**Films that contain cadmium: ionisation energy and band gap**

The table lists the ionisation energy and band gap of 10 films that contain cadmium, calculated with PBE in GPAW 26.7.0. These calculations start from structures relaxed with PBEsol.

<table>
<tr><th>crystal</th><th>crystal structure</th><th>film</th><th>ionisation energy (eV)</th><th>band gap (eV)</th></tr>
<tr><td>CdSiAs2(11-20)</td><td>R3m</td><td>8.2 Å</td><td>4.86</td><td>0.3</td></tr>
<tr><td>CdHg2Se3(11-20)</td><td>P3m1</td><td>8.7 Å</td><td>5.40</td><td>0.8</td></tr>
<tr><td>Zn5Cd3Hg2O10(11-20)</td><td>–</td><td>8 Å, Hg at the surface</td><td>6.05</td><td>1.1</td></tr>
<tr><td>HgCdTe2(11-20)</td><td>P3m1</td><td>9.2 Å</td><td>5.13</td><td>1.3</td></tr>
<tr><td>Cd2PI(11-20)</td><td>P3m1</td><td>8.7 Å</td><td>5.22</td><td>1.4</td></tr>
<tr><td>Zn2CdTe3(100)</td><td>I-4m2</td><td>11.0 Å</td><td>5.12</td><td>1.5</td></tr>
<tr><td>CdHgTeS(11-20)</td><td>P3m1</td><td>4.4 Å</td><td>5.54</td><td>1.9</td></tr>
<tr><td>CdZnS2(11-20)</td><td>P3m1</td><td>7.9 Å</td><td>6.12</td><td>2.2</td></tr>
<tr><td>CdSO4(100)</td><td>Pmn2_1</td><td>13.0 Å</td><td>7.46</td><td>2.9</td></tr>
<tr><td>CdBiBrO2(010)</td><td>P2_1/m</td><td>4.2 Å</td><td>6.56</td><td>3.1</td></tr>
</table>

The ionisation energy ranges from 4.86 eV for CdSiAs2(11-20) to 7.46 eV for CdSO4(100). There is a tendency for the ionisation energy to be higher when the band gap is larger. The tendency does not hold for Zn2CdTe3(100) and CdHg2Se3(11-20). Although Zn2CdTe3(100) has a larger band gap (1.5 eV against 0.8 eV), its ionisation energy of 5.12 eV is lower than the 5.40 eV of CdHg2Se3(11-20). For the 3 entries that contain oxygen, the mean ionisation energy comes to 6.69 eV. The other entries average 5.34 eV.